The following table collects calculated values of the density and minimum direct gap for 10 crystals of space group R3m that contain tin. Each value was obtained with PBE, as implemented in CP2K.

\begin{tabular}{lrr}
\hline
crystal & density (g/cm³) & minimum direct gap (eV) \\
\hline
HfSnPb2O6 & 9.3 & 2.9 \\
ZrHfGeSnO6 & 6.3 & 3.1 \\
GeSnCO & 5.9 & 1.5 \\
GeSnTeS & 5.3 & 0.5 \\
GeSnSeS & 5.1 & 0.3 \\
TiGe2SnO6 & 5.0 & 1.9 \\
MgSnSeS & 4.5 & 0.7 \\
SiSn & 4.3 & 0.4 \\
Si4Ge3Sn & 4.0 & 0.2 \\
Si7Ge2Sn & 3.4 & 0.3 \\
\hline
\end{tabular}

In general, the minimum direct gap rises with the density, though not in every case. The tendency does not hold for GeSnTeS and TiGe2SnO6. Of the two, GeSnTeS has the higher density, at 5.3 g/cm³ compared with 5.0 g/cm³. Its minimum direct gap, however, is smaller: 0.5 eV compared with 1.9 eV. GeSnSeS and MgSnSeS form a second exception. GeSnSeS has the higher density of the two, at 5.1 g/cm³ against 4.5 g/cm³. Its minimum direct gap, however, is smaller than that of MgSnSeS, at 0.3 eV against 0.7 eV.